**Calculated lattice thermal conductivity at 300 K, elastic constant C11 and refractive index for crystals of space group Fm-3m that contain oxygen**

All values of lattice thermal conductivity at 300 K, elastic constant C11 and refractive index in this table come from PBEsol calculations performed with VASP on 8 crystals of space group Fm-3m that contain oxygen.

\begin{tabular}{lrrr}
\hline
crystal & lattice thermal conductivity at 300 K (W/(m K)) & C11 (GPa) & long-wavelength refractive index \\
\hline
Ba2ZnWO6 & 4.0 & 198 & 2.234 \\
Sr6GeO8 & 4.2 & 184 & 1.936 \\
Sr6SnO8 & 5.1 & 174 & 1.911 \\
Sr6ZrO8 & 4.6 & 177 & 1.923 \\
Sr6HfO8 & 4.6 & 179 & 1.914 \\
Ba2TiSnO6 & 7.3 & 293 & 2.305 \\
Sr6TiO8 & 3.8 & 189 & 1.980 \\
Ba2ZnMoO6 & 3.8 & 199 & 2.324 \\
\hline
\end{tabular}

Moving to entries with a higher elastic constant C11, one usually finds that the refractive index is higher as well. One deviation concerns Sr6HfO8 and Sr6ZrO8, where the elastic constant C11 is higher for Sr6HfO8 (179 GPa, compared with 177 GPa for Sr6ZrO8) but the refractive index of Sr6HfO8 (1.914) is lower than that of Sr6ZrO8 (1.923). At the upper end of the range of refractive index lies Ba2ZnMoO6 with 2.324, and at the lower end Sr6SnO8 with 1.911. On average, crystals that contain strontium (5 of them) show a refractive index of 1.933, and the others one of 2.288. Each step down the group in Sr6TiO8 1.980, Sr6ZrO8 1.923, Sr6HfO8 1.914 is accompanied by a decrease in the refractive index.

Calculations of this kind do not show whether all of these crystals can be made, and some of them exist only on paper.